This table contains 8 crystals that contain oxygen with their effective electron mass, mean nearest-neighbour distance and minimum direct gap, calculated with r2SCAN+rVV10 in the unnamed plane-wave code. The column for mean atomic mass is computed from the formula alone.

| crystal | structure | mean atomic mass (u) | electron mass (mₑ) | mean nearest-neighbour distance (Å) | minimum direct gap (eV) |
|---|---|---|---|---|---|
| ZnIn2SnO6 | R3 | 51 | 0.20 | 2.047 | 1.9 |
| Zn2AlInO5 | P6_3/mmc | 39 | 0.28 | 1.942 | 2.1 |
| LiBiTeO6 | Imma | 49 | 0.37 | 2.004 | 0.9 |
| ZrCdBr2O2 | P4mm | 66 | 0.42 | 2.428 | 2.1 |
| Y2ZrSiO7 | Cm | 37 | 0.51 | 1.853 | 5.2 |
| SiGeO4 | P6_3mc | 27 | 0.51 | 1.620 | 5.1 |
| SrHfAl2O6 | R32 | 42 | 0.74 | 1.950 | 4.4 |
| Ti2SiSnO8 | Cmm2 | 31 | 1.74 | 1.864 | 2.1 |

A larger mean nearest-neighbour distance mostly goes with a smaller minimum direct gap. One exception: mean nearest-neighbour distance is 2.428 Å for ZrCdBr2O2 and 2.004 Å for LiBiTeO6, while minimum direct gap is 2.1 eV for ZrCdBr2O2 and 0.9 eV for LiBiTeO6, so the minimum direct gap of ZrCdBr2O2 is larger despite its larger mean nearest-neighbour distance. Another case: SrHfAl2O6 has a larger mean nearest-neighbour distance than Ti2SiSnO8 (1.950 Å vs. 1.864 Å), while the minimum direct gap of SrHfAl2O6 (4.4 eV) is larger than that of Ti2SiSnO8 (2.1 eV).